## Maximum atomic spin moment and density of states near the Fermi level: values for crystals that contain lead

The following entries cover 10 crystals that contain lead. Their maximum atomic spin moment and density of states near the Fermi level are calculated values, obtained with WC in SIESTA. Structural relaxation had been carried out earlier with PBEsol.

| crystal | structure | max. spin moment of an atom (μB) | DOS within 0.2 eV of the Fermi level (states/eV per atom) |
|---|---|---|---|
| VMnPbAs | P3m1 | 2.77 | 0.8 |
| VPb2 | P6_222 | 1.67 | 0.8 |
| RuPbO3 | I4/mcm | 0.83 | 0.6 |
| CoHgPb2O4 | P4/mmm | 1.37 | 0.5 |
| FeHgPb2O4 | P4/mmm | 2.60 | 0.3 |
| TiFePb2O6 | P4/mmm | 2.71 | 0.2 |
| SrRu2PbO6 | I-42m | 0.97 | 0.6 |
| ZrRuPb2O6 | I4mm | 1.23 | 0.3 |
| CuWPb2O6 | Fm-3m | 0.00 | 0.4 |
| ZnCoPb2S4 | P4/mmm | 1.49 | 0.6 |

Of the crystals listed, VMnPbAs has the largest maximum atomic spin moment, at 2.77 μB, and CuWPb2O6 the smallest, at 0.00 μB. No consistent connection between the density of states near the Fermi level and the maximum atomic spin moment can be seen among these crystals. A mean maximum atomic spin moment of 1.01 μB is found for the 3 crystals that contain ruthenium, and one of 1.80 μB for the remainder.